### Comparing crystals of two elements by density and mean nearest-neighbour distance

Below you will find 9 crystals of two elements. Their density and mean nearest-neighbour distance were calculated with PET-OMAD-S, and UPET 0.3.1 was the program used. Only the mean atomic mass is not calculated here. It is simply derived from the formula of each crystal.

| crystal | mean atomic mass (u) | density (g/cm³) | mean nearest-neighbour distance (Å) |
|---|---|---|---|
| CsN2 (I4/mmm) | 53.6 | 3.5 | 1.79 |
| ScN (P6_3/mmc) | 29.5 | 3.7 | 2.13 |
| Hf2N (rutile) | 123.7 | 13.6 | 2.21 |
| Al2Mo (P4/mmm) | 50.0 | 4.4 | 2.64 |
| Cd2Cu (antifluorite) | 96.1 | 8.2 | 2.67 |
| Ti3Nb (Cu3Au type) | 59.1 | 5.8 | 2.88 |
| AsTe (NiAs type) | 101.3 | 6.8 | 2.94 |
| InSb (P4/nmm) | 118.3 | 7.1 | 2.99 |
| InSb (I-4m2) | 118.3 | 7.4 | 3.01 |

Among these crystals, Hf2N has the highest density (13.6 g/cm³). The lowest value, 3.5 g/cm³, is found for CsN2. As a general pattern, the mean atomic mass tends to be higher where the density is higher. Some crystals may not follow it. Exceptions do occur, such as Cd2Cu compared with InSb (P4/nmm). With 8.2 g/cm³ against 7.1 g/cm³, Cd2Cu has the higher density, but its mean atomic mass (96.1 u) is lower than that of InSb (P4/nmm) (118.3 u). Compare the volumes per atom: 27.587 Å³ for InSb (P4/nmm) and 19.513 Å³ for Cd2Cu. This explains why InSb (P4/nmm) is the less dense crystal even though its atoms are heavier, because density is mean atomic mass divided by volume per atom.